Listed below are 12 crystals of space group Pm-3m together with their elastic constant C11, elastic constant C44 and formation energy, as calculated with r2SCAN using VASP.

| crystal | C11 (GPa) | C44 (GPa) | formation energy (eV/atom) |
|---|---|---|---|
| Ti4C3N | 560 | 206.30 | -1.298 |
| TaMo3C4 | 685 | 147.78 | -0.098 |
| Zr3HfN4 | 585 | 127.12 | -1.988 |
| Ti3AlC | 334 | 93.62 | -0.692 |
| Sc3InN | 226 | 90.27 | -1.295 |
| Sc3AlC | 232 | 86.37 | -0.727 |
| Mg3GaN | 147 | 71.09 | -0.480 |
| Y3TlC | 185 | 67.09 | -0.691 |
| Ca3SiO | 144 | 54.40 | -1.638 |
| CaB6 | 450 | 46.42 | -0.476 |
| Y3InP4 | 187 | 42.65 | -1.372 |
| CdSn3S4 | 144 | 20.10 | -0.453 |

Of all entries, TaMo3C4 shows the highest formation energy and Zr3HfN4 the lowest, with values of -0.098 eV/atom and -1.988 eV/atom. Knowing the formation energy of a crystal in this table gives no clear indication of its elastic constant C44. Of the crystals in the table, 4 contain nitrogen. Their mean formation energy is -1.265 eV/atom, against -0.768 eV/atom for the others.